The values below are calculated, not measured. They give the shear modulus and lattice parameter a of 9 crystals of space group Pmn2_1, from PBEsol runs in Quantum ESPRESSO 7.5.

```
crystal  shear modulus (GPa)   a (Å)
AlInAs2                 32.7  4.1555
FeSeS                  117.1  3.4438
ZnBeO2                  77.2  2.8972
Al2AsP                  41.1  3.9407
GaInS2                  25.4  3.7714
NiPdSi2                 69.8  3.3879
AlHO2                  152.2  2.8443
GaHO2                  103.6  2.9704
InHO2                   66.8  3.2839
```

Of all crystals here, AlHO2 has the highest shear modulus. Its value is 152.2 GPa. The lowest shear modulus belongs to GaInS2, with 25.4 GPa. The table shows a trend. When the shear modulus is higher, the lattice parameter a is mostly smaller. ZnBeO2 and FeSeS are a counterexample. With 117.1 GPa against 77.2 GPa, FeSeS has the higher shear modulus. But its lattice parameter a is larger: 3.4438 Å, against 2.8972 Å for ZnBeO2.